# Band gaps for a set of crystals that contain selenium

Values of band gaps were computed with LDA in Elk for 10 crystals that contain selenium. They are listed below. The calculations used crystal structures relaxed with r2SCAN+D3(BJ). Unlike the other columns, the mean atomic mass is not calculated but taken from the formula.

| crystal | structure | mean atomic mass (u) | band gap (eV) |
|---|---|---|---|
| TiSn2Se3S3 | P3m1 | 68.7 | 0.00 |
| GaSe | rock salt | 74.3 | 0.00 |
| RuSe2 | P6_3/mmc | 86.3 | 0.00 |
| TaMoSe2S2 | P-6m2 | 83.2 | 0.00 |
| TiSe2 | Pa-3 | 68.6 | 0.00 |
| InSe | P-6m2 | 96.9 | 0.17 |
| WTeSe | P-3m1 | 130.1 | 0.61 |
| W3MoSe4S4 | Pm | 91.0 | 0.76 |
| MoSe2 | P6_3/mmc | 84.6 | 0.80 |
| W2Se3S | P3m1 | 106.1 | 0.88 |

The 3 crystals that contain tungsten have a mean band gap of 0.75 eV. For the others, the mean is 0.14 eV. There is a tendency for the mean atomic mass to be higher in crystals whose band gap is larger. This does not hold for MoSe2 and InSe: MoSe2 has the larger band gap of the two, 0.80 eV compared with 0.17 eV, while its mean atomic mass of 84.6 u is lower than the 96.9 u of InSe.